**Worked example on crystals of three elements: mean nearest-neighbour distance, density of states near the Fermi level and maximum atomic spin moment**

We calculated the mean nearest-neighbour distance, density of states near the Fermi level and maximum atomic spin moment for 11 crystals of three elements with PBEsol in VASP 6.6.1. The results are given in the table.

| crystal | structure | mean nearest-neighbour distance (Å) | DOS within 0.2 eV of the Fermi level (states/eV per atom) | max. spin moment of an atom (μB) |
|---|---|---|---|---|
| Ti4CrN5 | I4/m | 2.05 | 0.4 | 1.754 |
| V2In3As3 | R32 | 2.64 | 0.5 | 1.909 |
| MgCoO2 | R-3m | 2.08 | 0.7 | 2.558 |
| CdCoSe2 | R3m | 2.39 | 0.7 | 1.578 |
| BaFe2Se4 | I4/m | 2.40 | 0.7 | 0.567 |
| Mn3Co2Ni | Cmmm | 2.44 | 0.8 | 3.108 |
| CoNiSn | P3m1 | 2.49 | 0.9 | 0.597 |
| CoNiPt | Imm2 | 2.53 | 1.0 | 1.825 |
| MnFeCo2 | Imm2 | 2.42 | 1.0 | 2.728 |
| Ni2CuIr3 | P3m1 | 2.55 | 1.3 | 0.648 |
| V2FeAu | P4/mmm | 2.44 | 1.4 | 1.137 |

The largest maximum atomic spin moment in the table belonged to Mn3Co2Ni, at 3.108 μB, while BaFe2Se4 had the smallest maximum atomic spin moment, at 0.567 μB. The maximum atomic spin moment did not follow the density of states near the Fermi level in any clear way here. Averaged over the 6 crystals that contain cobalt, the maximum atomic spin moment was 2.066 μB. The remaining crystals averaged 1.203 μB.